Calculated values only: volume per atom and density of 9 crystals of space group P4/mmm that contain nitrogen, obtained with MACE at the MACE-MPA-0 level. The column for mean atomic mass is taken from the formula of each crystal.

```
crystal,volume per atom (Å³),density (g/cm³),mean atomic mass (u)
YAl7N8,9.56,4.23,24
Ti3NbN4,9.91,6.13,37
ScZrN2,11.81,5.77,41
Ga2PN,13.33,5.74,46
Zr3NbN4,11.95,7.34,53
HfSiCN,10.90,8.86,58
Zr3HfN4,12.10,8.72,64
MgHf2IN3,15.61,8.36,79
Hf3NbN4,11.53,12.33,86
```

At 12.33 g/cm³, the density of Hf3NbN4 is the highest in the set, while YAl7N8 sits at the bottom with 4.23 g/cm³. Sorting by density puts the crystals roughly, but not strictly, in order of rising mean atomic mass. Not every pair fits. Ti3NbN4 has 6.13 g/cm³ for the density and Ga2PN has 5.74 g/cm³, but the mean atomic mass of Ti3NbN4 (37 u) is lower than that of Ga2PN (46 u). Density is mean atomic mass over volume per atom. For Ga2PN the atoms are heavier, but the volume per atom is 13.33 Å³ against 9.91 Å³ for Ti3NbN4. This larger volume makes Ga2PN the less dense crystal. The 4 crystals that contain hafnium have a mean density of 9.57 g/cm³. The others average 5.84 g/cm³.